## Calculated Young's modulus, heat capacity at 300 K and product of resistivity and mean free path of crystals that contain scandium

For 11 crystals that contain scandium, the Young's modulus, heat capacity at 300 K and product of resistivity and mean free path were calculated with PBEsol, using VASP 6.6.1. The results are collected in the following table.

```
crystal,Young's modulus (GPa),isobaric heat capacity at 300 K (J/(K·mol of atoms)),resistivity × mean free path (×10⁻¹⁶ Ω m²)
ScPt (CsCl type),122,25.18,7.195
ScInAg2 (Heusler),82,25.13,14.558
ScCd (CsCl type),94,25.09,11.356
ScAu2 (I4/mmm),144,24.72,15.830
ScGa3 (Cu3Au type),113,24.69,8.830
ScPt3 (Cu3Au type),282,24.58,10.238
ScAs (rock salt),144,23.61,37.093
ScAl (CsCl type),112,23.28,20.057
ScAl2 (cubic Laves),175,23.05,13.877
ScCo2Si2 (I4/mmm),244,21.74,13.690
ScB2 (P6/mmm),454,16.29,9.598
```

No clear relation between the product of resistivity and mean free path and the Young's modulus appeared in this table. The product of resistivity and mean free path ranged from 7.195 ×10⁻¹⁶ Ω m² for ScPt to 37.093 ×10⁻¹⁶ Ω m² for ScAs.